## Data memo: volume per atom, minimum direct gap and density of crystals of space group P4/mmm

Scope: 10 crystals of space group P4/mmm. Quantities: volume per atom, minimum direct gap and density. Method: AM05+U, run in VASP. Mean atomic mass is derived from the formula, not from the calculations. Calculations of this kind say nothing about whether each crystal can be made, and some of these crystals exist only on paper.

| crystal | volume per atom (Å³) | minimum direct gap (eV) | mean atomic mass (u) | density (g/cm³) |
|---|---|---|---|---|
| WMoO6 | 13.688 | 0.353 | 47.0 | 5.7 |
| Mg2ZrTiO6 | 12.496 | 1.015 | 28.4 | 3.8 |
| TiGe2SnO6 | 12.282 | 1.898 | 40.8 | 5.5 |
| ZrTiPb2O6 | 13.258 | 2.030 | 64.9 | 8.1 |
| Ba2TiSnO6 | 13.569 | 2.278 | 53.7 | 6.6 |
| Ca2ZrTiO6 | 12.793 | 2.279 | 31.5 | 4.1 |
| Sr2ZrTiO6 | 13.198 | 2.417 | 41.0 | 5.2 |
| Sr2TiSnO6 | 12.814 | 2.901 | 43.8 | 5.7 |
| Ca2TiSnO6 | 12.384 | 3.062 | 34.3 | 4.6 |
| MgZnO2 | 9.250 | 3.263 | 30.4 | 5.5 |

The density is highest for ZrTiPb2O6, at 8.1 g/cm³, and lowest for Mg2ZrTiO6, at 3.8 g/cm³. Crystals with a higher density mostly have a higher mean atomic mass as well.

The tendency does not hold for MgZnO2 and Ca2TiSnO6. Although MgZnO2 has the higher density, 5.5 g/cm³ against 4.6 g/cm³, its mean atomic mass of 30.4 u is lower than the 34.3 u of Ca2TiSnO6. The lower density of Ca2TiSnO6 compared with MgZnO2, despite heavier atoms, follows from a larger volume per atom: 12.384 Å³ against 9.250 Å³. Density is the ratio of mean atomic mass to volume per atom.